Computed values of density of states near the Fermi level and work function, films with (110) faces

The table below lists 8 films with (110) faces with their density of states near the Fermi level and work function. All values were calculated with PBEsol in SIESTA. The atomic positions and cell shapes were relaxed with r2SCAN first.

| crystal | crystal structure | film | DOS within 0.2 eV of the Fermi level (states/eV per atom) | work function (eV) |
|---|---|---|---|---|
| ZrTi2CN2(110) | I4mm | 4.4 Å | 0.46 | 2.543 |
| PdPt(110) | P4/mmm | 17.5 Å | 1.87 | 5.433 |
| ZrTiCN(110) | P4/mmm | 9.0 Å | 0.27 | 3.066 |
| TaMoN(110) | P4/nmm | 10.8 Å | 0.38 | 3.553 |
| Ru2Mo(110) | C2/m | 7.8 Å | 1.02 | 3.892 |
| Ti2N(110) | rutile | 10.4 Å | 0.83 | 2.980 |
| ScInAu2(110) | Heusler | 4.7 Å | 0.68 | 4.055 |
| Nb2Mo3(110) | I4/mmm | 4.5 Å | 1.25 | 4.137 |

On the whole, a larger work function tends to come with a higher density of states near the Fermi level. This does not hold for ZrTiCN(110) and ZrTi2CN2(110). The work function of ZrTiCN(110) is larger (3.066 eV against 2.543 eV), but its density of states near the Fermi level of 0.27 states/eV per atom is lower than the 0.46 states/eV per atom of ZrTi2CN2(110). Compare TaMoN(110) with Ti2N(110) as well: with 3.553 eV against 2.980 eV, TaMoN(110) has the larger work function, but with 0.38 states/eV per atom against 0.83 states/eV per atom, its density of states near the Fermi level is lower. If you take only the 3 crystals that contain titanium, the mean work function is 2.863 eV, compared with 4.214 eV for the rest.